The table covers 11 crystals that contain silicon. Its columns give the transverse speed of sound and entropy at 298 K, computed with PET-OMAD-S in UPET 0.3.1.

```
crystal    structure  transverse speed of sound (km/s)  entropy at 298 K (J/(K·mol of atoms))
SiSn            Imm2                               2.3                                     33
Mg8SiGe3       Pm-3m                               3.6                                     29
HfWSi           Pnma                               3.0                                     29
Ni3Si     Cu3Au type                               3.6                                     25
Si2As2O       Cmc2_1                               3.0                                     25
Ni3PtSi8       Pm-3m                               2.5                                     23
Cu2SiO3       Cmc2_1                               2.0                                     23
CoNiSi4       P4/mmm                               4.0                                     19
Si2P2O        Cmc2_1                               3.8                                     19
Si4GeC3        P-43m                               5.4                                     14
Si2N2O        Cmc2_1                               5.9                                     11
```

SiSn has the highest entropy at 298 K in the table, at 33 J/(K·mol of atoms). Si2N2O has the lowest entropy at 298 K, at 11 J/(K·mol of atoms). Crystals with a higher transverse speed of sound tend to have a lower entropy at 298 K. The rule is not strict. Compare Mg8SiGe3 and Cu2SiO3. Mg8SiGe3 has the higher transverse speed of sound, 3.6 km/s against 2.0 km/s. But its entropy at 298 K, 29 J/(K·mol of atoms), is higher than the 23 J/(K·mol of atoms) of Cu2SiO3. Another counter-example is Ni3Si compared with Ni3PtSi8. The higher transverse speed of sound belongs to Ni3Si, with 3.6 km/s against 2.5 km/s. Even so, Ni3Si has an entropy at 298 K of 25 J/(K·mol of atoms), which is higher than the 23 J/(K·mol of atoms) of Ni3PtSi8. The series Si2N2O 11 J/(K·mol of atoms), Si2P2O 19 J/(K·mol of atoms), Si2As2O 25 J/(K·mol of atoms) changes one element at a time, down a single group. The entropy at 298 K grows steadily along it.